Calculations with optB86b-vdW in VASP supplied the density and volume per atom for the 6 crystals with the fluorite structure listed here. No calculation was needed for the mean atomic mass, which is fixed by the composition of each crystal.

```
crystal,density (g/cm³),volume per atom (Å³),mean atomic mass (u)
TcO2,7.625,9.4,43.0
AuSb2,9.157,26.6,146.8
PtSn2,10.422,23.0,144.2
NiSi2,4.767,13.3,38.3
CoSi2,5.007,12.7,38.4
NiCu2,7.657,13.4,61.9
```

Of all the entries, AuSb2 shows the largest volume per atom and TcO2 the smallest: 26.6 Å³ against 9.4 Å³. Broadly speaking, volume per atom and mean atomic mass increase together in this table. The tendency does not hold everywhere. For NiSi2, the volume per atom is 13.3 Å³, above the 9.4 Å³ of TcO2, but the mean atomic mass of NiSi2, 38.3 u, is lower than that of TcO2, 43.0 u.